The table below lists the elastic constant C44, bulk modulus and elastic constant C33 of 7 crystals that contain titanium, all calculated with GFN1-xTB in tblite.

| crystal | structure | C44 (GPa) | bulk modulus (GPa) | C33 (GPa) |
|---|---|---|---|---|
| TiVCN | P4/mmm | 119 | 237 | 431 |
| HfTi6C7 | R-3m | 139 | 250 | 424 |
| ZrTi4N5 | R-3m | 115 | 236 | 392 |
| Ti4MoC5 | R-3m | 131 | 235 | 373 |
| TiGe3C4 | P3m1 | 58 | 158 | 276 |
| TiSi5N8 | I-4 | 102 | 200 | 275 |
| Ti3SeS2 | P-6m2 | 45 | 82 | 187 |

With 250 GPa, HfTi6C7 shows the highest bulk modulus in the table, while the lowest bulk modulus, 82 GPa, belongs to Ti3SeS2. There is a general tendency for the bulk modulus to be higher where the elastic constant C33 is higher. An exception is TiVCN: its elastic constant C33 (431 GPa) is higher than that of HfTi6C7 (424 GPa), yet its bulk modulus, 237 GPa, is lower than that of HfTi6C7 (250 GPa).